Calculated degrees of spin polarisation near the Fermi level for crystals that contain cobalt

Here we have 10 crystals that contain cobalt, and the table gives their degrees of spin polarisation near the Fermi level as we calculate them with PBEsol in VASP. The mean atomic mass in the table doesn't come from the calculations. We get it straight from the formula.

```
crystal     structure  degree of spin polarisation (%)  mean atomic mass (u)
Mn2Fe5Co3      P4/mmm                                4                  56.6
LuMnCo           Imma                                5                  96.3
FeCo2Se4         C2/m                               15                  69.9
MnCoNi5Cu        Pmmm                               17                  58.9
Co2NCl           P3m1                               38                  41.8
FeCo3Ni3Ge       P4mm                               38                  60.2
CoPd4PtSi3         Pm                               40                  84.9
ScZrMnCo         P4mm                               56                  62.5
Co2NiCu          P3m1                               57                  60.0
CoRh        CsCl type                               57                  80.9
```

Group the 4 crystals that contain manganese together, and their mean degree of spin polarisation near the Fermi level comes to 20 %. The rest come to 41 %. Sorting by degree of spin polarisation near the Fermi level doesn't sort the crystals by mean atomic mass in any clear way.

A calculation like this does not settle whether all these crystals can be made. Some of them exist only on paper.